### Calculated distance to the site's neighbours and change in volume per atom of point defects in crystals that contain phosphorus

We calculated the distance to the site's neighbours and change in volume per atom of 7 point defects in crystals that contain phosphorus with r2SCAN, using the unnamed plane-wave code, and list them in the following table.

```
crystal    crystal structure                      defect  mean distance to neighbours (Å)  change in volume (%)
InP              zinc blende  Mo-doped, cell of 32 atoms                             2.37                −1.195
GaP                 wurtzite  Ni-doped, cell of 36 atoms                             2.24                −1.157
Al4CdP4Se                R3m  As-doped, cell of 40 atoms                             2.55                −0.139
Zn3P2               P4_2/nmc  Ge-doped, cell of 40 atoms                             2.47                 0.413
Ga4SbAsP2                R3m  Se-doped, cell of 32 atoms                             2.57                 1.391
Cu2AgPS4              Pmn2_1  Au-doped, cell of 32 atoms                             2.63                 2.109
TaNbP2                    Pc  Se-doped, cell of 32 atoms                             2.59                 0.628
```

- Values of change in volume per atom range from −1.195 % for Mo-doped InP to 2.109 % for Au-doped Cu2AgPS4.
- In most cases, the larger the change in volume per atom, the larger the distance to the site's neighbours.
- Ni-doped GaP runs against this trend: its change in volume per atom is larger than that of Mo-doped InP (−1.157 % against −1.195 %), yet its distance to the site's neighbours is smaller (2.24 Å against 2.37 Å).